Calculated band gap and electron affinity are tabulated for 11 films with (110) faces that contain nitrogen. Calculations were done with PBEsol in VASP 6.6.1.

| crystal | crystal structure | film | band gap (eV) | electron affinity (eV) |
|---|---|---|---|---|
| YSc4AlN6(110) | – | 9 Å, Al at the surface | 0.2 | 3.9 |
| GdN(110) | rock salt | 7.0 Å | 0.2 | 1.9 |
| Al5In2N7(110) | – | 11 Å, In at the surface | 0.4 | 4.2 |
| YSc4N5(110) | C2/m | 9.1 Å | 0.5 | 2.9 |
| Sc4AlN5(110) | C2/m | 8.8 Å | 0.7 | 2.6 |
| Sc3Ga2N5(110) | I4/mmm | 8.8 Å | 0.7 | 3.2 |
| GaAlN2(110) | P4/mmm | 18.6 Å | 0.8 | 3.6 |
| Sc3InN4(110) | P4/mmm | 9.0 Å | 1.0 | 3.0 |
| Sc2GaN3(110) | I4/mmm | 8.8 Å | 1.0 | 2.9 |
| ScAl2InN4(110) | Imma | 8.7 Å | 1.4 | 2.9 |
| MgSiN2(110) | I-42d | 6.5 Å | 2.4 | 2.9 |

At 4.2 eV, the electron affinity of Al5In2N7(110) is the largest in the table. The smallest is that of GdN(110), at 1.9 eV. Knowing the electron affinity of a crystal here says little about its band gap. The 5 crystals that contain aluminium have a mean electron affinity of 3.4 eV, the others a mean of 2.8 eV.